We consider 11 crystals of space group R-3m. Their formation energy and maximum zone-centre phonon frequency without LO shift were calculated at the PET-OMat-S level with UPET and are listed in the table. The mean atomic mass is given for reference and follows from the formula, not from the calculations.

```
crystal,mean atomic mass (u),formation energy (eV/atom),"max. phonon at Γ, no LO shift (cm⁻¹)"
ZrTa2Nb2N5,70.90,-1.10,520.34
NaInTe2,98.25,-0.54,156.67
CdSnSe2,97.27,-0.46,132.63
Na4HgSb2,76.58,-0.37,179.00
Ti3Co4Cu,55.36,-0.34,288.08
Be2GaCo4Ge,49.51,-0.32,392.73
GeSn4Te5,118.55,-0.25,142.89
Bi2SbCl,143.79,-0.13,130.89
MnFe2Ni12Pd,61.09,-0.06,299.25
CuIr,127.88,0.09,241.01
CoNi6Pd,64.69,0.11,253.05
```

Crystals with a higher maximum zone-centre phonon frequency without LO shift tend to have a lower mean atomic mass, although the trend is not strict. Compared with Ti3Co4Cu, ZrTa2Nb2N5 has a higher maximum zone-centre phonon frequency without LO shift (520.34 cm⁻¹ versus 288.08 cm⁻¹) but a mean atomic mass that is higher (70.90 u versus 55.36 u), contrary to the general tendency. A further exception is found for CuIr and CdSnSe2: CuIr has the higher maximum zone-centre phonon frequency without LO shift (241.01 cm⁻¹ against 132.63 cm⁻¹), yet its mean atomic mass of 127.88 u is higher than the value of 97.27 u for CdSnSe2. For CdSnSe2 and Bi2SbCl, the maximum zone-centre phonon frequency without LO shift is nearly the same, 132.63 cm⁻¹ and 130.89 cm⁻¹, whereas the mean atomic mass differs clearly, 97.27 u compared with 143.79 u.

It should be kept in mind that these calculations do not establish whether every crystal listed can be made. Some exist only on paper.